Using PBE as implemented in VASP 6.6.1, we computed the distance to the site's neighbours and substitution energy of 18 point defects in crystals that contain selenium. The table below summarizes these values.

```
crystal      crystal structure                                                                defect  mean distance to neighbours (Å)  substitution energy (eV)
NbTl3Se4                 I-43m                                            Ta-doped, cell of 32 atoms                             2.42                    -0.011
TaSe2                        –                                      P-doped, sheet, cell of 36 atoms                             2.45                     1.342
Hg2TeSe                    R3m                                            Cu-doped, cell of 28 atoms                             2.51                     0.489
AlAgSeS                    R3m    As-doped, +3% biaxial strain in the (0001) plane, cell of 28 atoms                             2.55                     0.752
Sn2Se3S                      –                                      V-doped, sheet, cell of 36 atoms                             2.56                    -0.223
GaInSeS                      –                                     Cd-doped, sheet, cell of 36 atoms                             2.58                     1.022
Se                        Pbam                                            Cl-doped, cell of 32 atoms                             2.60                    -0.058
PdSe2                     Pa-3                                            Cu-doped, cell of 24 atoms                             2.62                     0.473
Sn4SeS7                    R3m                                            Sb-doped, cell of 24 atoms                             2.66                     0.940
MgZnSe2                 P6_3mc  Na-doped, +1.2% biaxial strain in the (0001) plane, cell of 32 atoms                             2.76                     2.074
Sn2Pb2SeS3                 R3m                                             P-doped, cell of 32 atoms                             2.86                     1.168
Sn2Pb3SeS4                  Cm                                            Sb-doped, cell of 30 atoms                             2.88                     1.047
Cd2TeSe                   P3m1                                            Bi-doped, cell of 36 atoms                             2.88                     1.854
SnSe                 rock salt                                            Ag-doped, cell of 32 atoms                             2.96                     0.692
SnSeS                       C2                                            Sb-doped, cell of 24 atoms                             2.98                     1.573
Cd3Hg2Se2S3                R3m                                             I-doped, cell of 40 atoms                             3.01                     0.544
Cd4TeSe3                  P3m1   I-doped, +2.4% biaxial strain in the (0001) plane, cell of 32 atoms                             3.10                     0.551
NaMo3Se3                P6_3/m                                            Li-doped, cell of 28 atoms                             3.45                     0.264
```

Sorting the crystals by distance to the site's neighbours brings no visible order to their substitution energy.

All defects considered are neutral, with energies given for atoms exchanged with the pure elements.